This table gives the band gap and volume per atom of 8 crystals of space group Fm-3m. Every value was computed with LDA using GPAW.

| crystal | band gap (eV) | volume per atom (Å³) |
|---|---|---|
| Ca2FeI6 | 0.000 | 30.734 |
| Sr2TiMnSe6 | 0.000 | 22.714 |
| Sr2FeI6 | 0.344 | 31.613 |
| Ga3Te | 0.000 | 20.741 |
| Ba2FeI6 | 0.388 | 32.651 |
| Pd3Te | 0.000 | 15.887 |
| AuBi3 | 0.000 | 26.105 |
| Mg2ZrSnO6 | 0.991 | 12.623 |

Ba2FeI6 has the largest volume per atom in the table, at 32.651 Å³, and Mg2ZrSnO6 the smallest, at 12.623 Å³. Sorted by band gap, the crystals fall in no recognizable order of volume per atom. With LDA, volumes tend to come out slightly too small and densities slightly too high.